# Crystals of space group P31m: minimum direct gap, volume per atom and lattice parameter c

The minimum direct gap, volume per atom and lattice parameter c given here for 11 crystals of space group P31m are computed values. They come from LDA calculations carried out with SIESTA 5.4.2.

```
crystal        minimum direct gap (eV)  volume per atom (Å³)  c (Å)
Al6AsN5                           3.10                  11.7   5.16
Mg3Zn3TeSe3S2                     1.81                  23.8   6.65
GeSn6C5                           0.35                  17.5   6.02
SiSn5C6                           1.86                  14.8   5.68
Zn6TeS5                           1.92                  20.3   6.32
Sn3Se5S                           0.47                  24.4   5.80
Zn6Te5Se                          1.16                  26.9   6.94
Si6GeC5                           1.46                  11.6   5.26
MgZn2Cd3O6                        0.31                  13.5   5.55
Zn6Te5S                           1.16                  26.2   6.88
Zn6Te3SeS2                        0.36                  23.8   6.67
```

Knowing the minimum direct gap of a crystal in this table does not help predict its volume per atom. The minimum direct gap of Al6AsN5 is the largest in this set, at 3.10 eV. At the other end, MgZn2Cd3O6 has a minimum direct gap of 0.31 eV.